Calculated values of maximum zone-centre phonon frequency without LO shift, product of resistivity and mean free path and Drude plasma energy are reported here for 7 crystals that contain tungsten. All calculations used PBEsol as implemented in the unnamed plane-wave code.

```
crystal          max. phonon at Γ, no LO shift (cm⁻¹)  resistivity × mean free path (×10⁻¹⁶ Ω m²)  Drude plasma energy (eV)
VW2CN2 (Amm2)                                     699                                        11.9                      4.38
TaWSi4 (Cmmm)                                     404                                        17.7                      4.32
ZrNbW2N2 (Amm2)                                   736                                        11.3                      3.95
TiAlWMo (F-43m)                                   337                                        11.8                      3.68
AlWC2 (P-6m2)                                     722                                        11.5                      6.06
TiTaAlW (P4mm)                                    311                                        18.1                      3.04
AgIrW2 (Pmm2)                                     224                                        10.0                      4.77
```

The highest maximum zone-centre phonon frequency without LO shift in the table belongs to ZrNbW2N2 (736 cm⁻¹), the lowest to AgIrW2 (224 cm⁻¹). In this table, maximum zone-centre phonon frequency without LO shift and Drude plasma energy appear unrelated. ZrNbW2N2 and AlWC2 are nearly matched in maximum zone-centre phonon frequency without LO shift, at 736 cm⁻¹ and 722 cm⁻¹. Their Drude plasma energy values, 3.95 eV and 6.06 eV, are not.